## Crystals of space group Pmm2: densities of states near the Fermi level

The densities of states near the Fermi level of 9 crystals of space group Pmm2 are shown below. They were computed with VASP 6.6.1 at the optB86b-vdW level. The crystal structures had been relaxed with PBE before these calculations. The mean atomic mass depends only on the formula. The calculations do not affect it.

```
crystal    DOS within 0.2 eV of the Fermi level (states/eV per atom)  mean atomic mass (u)
FeCo3                                                           1.14                 58.16
FeNi2Rh                                                         0.96                 69.04
FeCoNi2                                                         0.76                 58.04
VGeSnC                                                          0.64                 63.57
TaGeSnC                                                         0.55                 96.08
YGaIn2Sb4                                                       0.48                109.41
SnGeSiC                                                         0.37                 57.86
Si2SnC                                                          0.26                 46.72
ZnGeSeS                                                         0.09                 62.26
```

Knowing the density of states near the Fermi level of a crystal in this table says little about its mean atomic mass. Among these crystals, the density of states near the Fermi level is highest for FeCo3 and lowest for ZnGeSeS. The values are 1.14 states/eV per atom and 0.09 states/eV per atom.